We calculated the band gap, mean nearest-neighbour distance, effective electron mass and effective hole mass of 6 crystals of three elements with r2SCAN in VASP and give the results in the table.

| crystal | band gap (eV) | mean nearest-neighbour distance (Å) | electron mass (mₑ) | hole mass (mₑ) |
|---|---|---|---|---|
| Cd4HgSe5 (I-4m2) | 0.62 | 2.6602 | 0.064 | 0.2 |
| Ag3BiS3 (R3c) | 1.10 | 2.4694 | 0.438 | 0.5 |
| SrPH (R3m) | 1.13 | 1.8566 | 0.398 | 0.4 |
| GaAl3As4 (Cm) | 1.48 | 2.4540 | 0.173 | 0.3 |
| ScGa5N6 (P-4m2) | 2.16 | 1.9700 | 0.212 | 0.7 |
| AlInO3 (P6_3/mmc) | 3.01 | 1.9369 | 0.293 | 1.5 |

In most cases a crystal whose band gap is larger than another's also has an effective hole mass that is larger. Compare GaAl3As4 and Ag3BiS3: the band gap is 1.48 eV for GaAl3As4 and 1.10 eV for Ag3BiS3, while the effective hole mass is 0.3 mₑ and 0.5 mₑ. So here the larger band gap goes with the smaller effective hole mass.